### The minimum direct gap, electron affinity and ionisation energy of films that contain oxygen

The minimum direct gap, electron affinity and ionisation energy of 11 films that contain oxygen are shown below. They were computed with CP2K at the PBE+D3 level. The geometries come from an earlier relaxation with PBEsol.

| crystal | crystal structure | film | minimum direct gap (eV) | electron affinity (eV) | ionisation energy (eV) |
|---|---|---|---|---|---|
| Cu2O(111) | Pn-3m | 4.9 Å | 0.843 | 4.48 | 5.3 |
| SrCa3O4(010) | C2/m | 5.2 Å | 1.370 | 1.74 | 3.1 |
| MgZn5O6(10-10) | P31m | 9.7 Å | 1.607 | 4.72 | 6.3 |
| MgZnO2(010) | Cm | 4.9 Å | 2.136 | 3.56 | 5.7 |
| SnPbOF2(100) | Pmmn | 11.9 Å | 2.569 | 3.35 | 5.9 |
| Mg5Zn2O7(001) | C2/m | 13.2 Å | 2.674 | 2.41 | 4.4 |
| SnSiO4(110) | C222_1 | 10.2 Å | 2.696 | 6.11 | 8.6 |
| GeO2(0001) | P3_221 | 7.6 Å | 2.738 | 5.48 | 8.2 |
| CdSO4(100) | Pmn2_1 | 9.8 Å | 3.392 | 4.68 | 7.7 |
| Li2GeO3(100) | Cmc2_1 | 14.4 Å | 3.787 | 2.58 | 6.3 |
| SiO2(100) | I4_1/amd | 3.5 Å | 5.148 | 3.06 | 8.0 |

The table shows a tendency. The larger the electron affinity, the higher the ionisation energy, in most cases. Cu2O(111) goes against this tendency when set beside Li2GeO3(100). Its electron affinity is larger (4.48 eV against 2.58 eV). Its ionisation energy is lower (5.3 eV against 6.3 eV).